# The change in volume per atom, substitution energy and distance to the site's neighbours of bismuth-doped crystals that contain oxygen

The table below lists the change in volume per atom, substitution energy and distance to the site's neighbours of 7 bismuth-doped crystals that contain oxygen, all calculated with PBEsol in VASP 6.6.1.

```json
[
  {"crystal": "IrO2", "crystal structure": "P4_2/mnm", "defect": "Bi-doped, cell of 24 atoms", "change in volume (%)": 4.83, "substitution energy (eV)": 0.635, "mean distance to neighbours (Å)": 2.16},
  {"crystal": "PbTiO3", "crystal structure": "P4mm", "defect": "Bi-doped, cell of 30 atoms", "change in volume (%)": -0.59, "substitution energy (eV)": 1.042, "mean distance to neighbours (Å)": 2.54},
  {"crystal": "NbP2O7", "crystal structure": "Pa-3", "defect": "Bi-doped, cell of 40 atoms", "change in volume (%)": 0.97, "substitution energy (eV)": 1.568, "mean distance to neighbours (Å)": 2.33},
  {"crystal": "SnSiO4", "crystal structure": "P-42_1m", "defect": "Bi-doped, cell of 24 atoms", "change in volume (%)": 3.33, "substitution energy (eV)": 3.318, "mean distance to neighbours (Å)": 2.16},
  {"crystal": "MgO2", "crystal structure": "Pa-3", "defect": "Bi-doped, cell of 48 atoms", "change in volume (%)": 3.85, "substitution energy (eV)": 4.865, "mean distance to neighbours (Å)": 2.34},
  {"crystal": "Mg5ZnO6", "crystal structure": "Cmmm", "defect": "Bi-doped, cell of 24 atoms", "change in volume (%)": 10.30, "substitution energy (eV)": 7.702, "mean distance to neighbours (Å)": 2.33},
  {"crystal": "Ba2ZrO4", "crystal structure": "I4/mmm", "defect": "Bi-doped, cell of 35 atoms", "change in volume (%)": 1.94, "substitution energy (eV)": 7.992, "mean distance to neighbours (Å)": 2.21}
]
```

Among these crystals, Bi-doped Ba2ZrO4 has the highest substitution energy (7.992 eV). The lowest value, 0.635 eV, is found for Bi-doped IrO2. Within this table, knowing the change in volume per atom of a crystal does not help to predict its substitution energy in any clear way.

All defects here are neutral. Their energies refer to atoms exchanged with the pure elements.